**Crystals of three elements: effective hole mass and effective electron mass**

Using TPSS as implemented in VASP, we obtain the effective hole mass and effective electron mass of 9 crystals of three elements, shown in the table. Before these calculations, the crystal structures are relaxed with PBE. The mean atomic mass is fixed by the formula and needs no calculation.

\begin{tabular}{lrrr}
\hline
crystal & hole mass (mₑ) & electron mass (mₑ) & mean atomic mass (u) \\
\hline
ZrHf3O8 (P1) & 1.9 & 1.9 & 62.9 \\
Cd3Te2Se (P3m1) & 0.2 & 0.1 & 111.9 \\
SiGeO4 (P2\_1) & 2.9 & 0.6 & 27.5 \\
Tl5ICl4 (P4/mmm) & 0.8 & 0.3 & 129.1 \\
La4Zr3O12 (R-3) & 1.2 & 1.6 & 53.8 \\
Al3InO6 (R3) & 2.1 & 0.3 & 29.2 \\
Zr3Si3N8 (R3) & 2.0 & 0.9 & 33.6 \\
Ta3SbO10 (Pm) & 2.3 & 1.0 & 58.9 \\
Zr3HfO8 (P1) & 1.9 & 1.8 & 48.3 \\
\hline
\end{tabular}

With 2.9 mₑ, SiGeO4 tops the table in effective hole mass, and Cd3Te2Se comes last with 0.2 mₑ. In most cases, the crystal with the higher mean atomic mass has the smaller effective hole mass. Ta3SbO10 departs from this trend: its mean atomic mass is higher than that of Zr3Si3N8 (58.9 u against 33.6 u), yet its effective hole mass is larger (2.3 mₑ against 2.0 mₑ). Separating the 6 crystals that contain oxygen from the rest gives mean values of effective hole mass of 2.0 mₑ and 1.0 mₑ, respectively.